## Table of minimum direct gap and effective electron mass for crystals that contain hafnium

The table below lists the minimum direct gap and effective electron mass of 11 crystals that contain hafnium, all of which I calculated with GLLB-SC in GPAW. Before these calculations I relaxed the crystal structures with a different method, PBEsol.

```
crystal       structure  minimum direct gap (eV)  electron mass (mₑ)
HfGeO4           I4_1/a                      7.0                0.48
ZrHfO4            P-4m2                      7.5                1.10
HfSn3O8           I-42m                      4.0                0.29
ZrHfSi2O8         I-4m2                      8.7                2.31
HfSn3Se2S6           Cm                      1.2                0.40
HfSnS4             Imma                      1.3                0.32
ZrHf3O8            Pmm2                      7.7                1.19
CaHfAl2O6          Imm2                      7.2                1.29
Mg4Hf2SiGeN8         P1                      5.1                0.34
HfO2             P3_121                      9.0                0.65
Cs2HfS3          P2_1/m                      3.1                0.83
```

I see a general tendency for the effective electron mass to be larger in crystals whose minimum direct gap is larger. The tendency does not hold for HfO2 and CaHfAl2O6: with 9.0 eV the minimum direct gap of HfO2 is larger than the 7.2 eV of CaHfAl2O6, while the effective electron mass of HfO2, 0.65 mₑ, is smaller than that of CaHfAl2O6, 1.29 mₑ.